A worked example: mean nearest-neighbour distance, formation energy and minimum direct gap in crystals of space group P4/mmm that contain oxygen

We calculated the mean nearest-neighbour distance, formation energy and minimum direct gap of 10 crystals of space group P4/mmm that contain oxygen with PBE, running the calculations in VASP 6.6.1. The table gathers the results. Note the difference in origin: the mean atomic mass follows from the formula, not from the calculations.

| crystal | mean nearest-neighbour distance (Å) | formation energy (eV/atom) | minimum direct gap (eV) | mean atomic mass (u) |
|---|---|---|---|---|
| LuNbPb2O6 | 2.199 | -2.145 | 0.62 | 77.83 |
| TaAlSn2O6 | 2.084 | -2.134 | 1.23 | 54.13 |
| Sr2GaAgO4 | 2.146 | -1.980 | 1.68 | 52.10 |
| CsYTi2O6 | 2.119 | -2.849 | 1.73 | 41.35 |
| BaSr2Ti3O9 | 2.139 | -3.134 | 2.06 | 40.01 |
| BaZrAl2O6 | 2.015 | -2.874 | 2.13 | 37.85 |
| Na2Hf2O5 | 2.168 | -2.797 | 2.55 | 53.66 |
| SrSi2PbO6 | 2.008 | -2.238 | 3.13 | 44.70 |
| ZrHf3O8 | 2.199 | -3.456 | 3.51 | 62.89 |
| La2AlGaO6 | 2.071 | -2.960 | 3.60 | 47.05 |

A crystal with a larger minimum direct gap will, more often than not, have a lower formation energy. Not every pair follows this rule. SrSi2PbO6 has a larger minimum direct gap than BaSr2Ti3O9 (3.13 eV against 2.06 eV), yet its formation energy is higher: -2.238 eV/atom against -3.134 eV/atom. Sr2GaAgO4 and LuNbPb2O6 break the trend as well: Sr2GaAgO4 has the larger minimum direct gap (1.68 eV against 0.62 eV), yet its formation energy of -1.980 eV/atom is higher than the -2.145 eV/atom of LuNbPb2O6. Of all the crystals listed, Sr2GaAgO4 has the highest formation energy and ZrHf3O8 the lowest formation energy, with -1.980 eV/atom and -3.456 eV/atom.